## Results for point defects in crystals that contain indium, density of states near the Fermi level, change in volume per atom, distance to the site's neighbours and substitution energy

This log entry collects the density of states near the Fermi level, change in volume per atom, distance to the site's neighbours and substitution energy of 7 point defects in crystals that contain indium, calculated at the PBE level in the unnamed code.

\begin{tabular}{lrrrrrr}
\hline
crystal & crystal structure & defect & DOS within 0.4 eV of the Fermi level (states/eV per atom) & change in volume (\%) & mean distance to neighbours (Å) & substitution energy (eV) \\
\hline
La3Ga2In3Tl & P3 & Cd-doped, cell of 27 atoms & 0.7 & 1.003 & 3.24 & 0.538 \\
Al3In2CuO8 & Cm & Hg-doped, cell of 28 atoms & 0.1 & 0.532 & 2.37 & 2.646 \\
InCoCuSb & Pmn2\_1 & Hg-doped, cell of 32 atoms & 0.6 & 0.112 & 2.69 & 0.635 \\
In2CO & P3m1 & N-doped, cell of 36 atoms & 0.2 & -0.279 & 2.21 & 2.798 \\
Ga4In2Sb5P & Pm & Cd-doped, cell of 24 atoms & 0.2 & -0.674 & 2.77 & 0.349 \\
In2Ni3S2 & R-3m & Al-doped, cell of 28 atoms & 0.5 & -1.712 & 2.61 & -0.012 \\
In & hcp & Nb-doped, cell of 36 atoms & 0.6 & -2.565 & 3.22 & 1.640 \\
\hline
\end{tabular}

Knowing the change in volume per atom of a crystal here says little about its substitution energy. At the top of the range sits Cd-doped La3Ga2In3Tl, with a change in volume per atom of 1.003 %. Nb-doped In is at the bottom with -2.565 %. All defects are taken as neutral. Energies refer to atoms exchanged with the pure elements.